The change in volume per atom and substitution energy of point defects in crystals that contain oxygen

For 12 point defects in crystals that contain oxygen we have calculated the change in volume per atom and substitution energy with r2SCAN+rVV10, using the unnamed plane-wave code, and the results are collected in the following table.

| crystal | crystal structure | defect | change in volume (%) | substitution energy (eV) |
|---|---|---|---|---|
| GeNi2O4 | spinel | Br-doped, cell of 28 atoms | 5.6 | 5.0 |
| CaV2O6 | C2/m | S-doped, cell of 54 atoms | 3.7 | 2.8 |
| VO2 | P4_2/mnm | Sn-doped, cell of 24 atoms | 3.2 | 2.7 |
| LaBiTeO2 | I4mm | Ge-doped, cell of 25 atoms | 1.9 | 1.2 |
| PbTiO3 | P4mm | Ag-doped, cell of 40 atoms | 1.7 | 11.8 |
| GeSn3O8 | C2/m | Sb-doped, cell of 48 atoms | 0.9 | 1.9 |
| PbO2 | Pbcn | In-doped, cell of 24 atoms | 0.4 | -0.2 |
| RuO2 | Pa-3 | N-doped, cell of 48 atoms | 0.1 | 2.7 |
| Ti3O | P-31c | N-doped, cell of 48 atoms | 0.1 | 1.8 |
| MoO3 | P2_1/m | F-doped, cell of 32 atoms | -0.2 | -0.5 |
| SnO | P4/nmm | Tl-doped, cell of 32 atoms | -0.3 | 0.5 |
| BiFeO3 | R3c | Mn-doped, cell of 30 atoms | -3.0 | -0.5 |

Crystals with a larger change in volume per atom tend to have a higher substitution energy as well, though the rule is not without exceptions. Exceptions exist, and Ge-doped LaBiTeO2 and N-doped RuO2 provide one. Although Ge-doped LaBiTeO2 has the larger change in volume per atom of the two, 1.9 % against 0.1 %, its substitution energy of 1.2 eV is lower than that of N-doped RuO2, 2.7 eV.

The defects are neutral, and their energies are for atoms exchanged with the pure elements.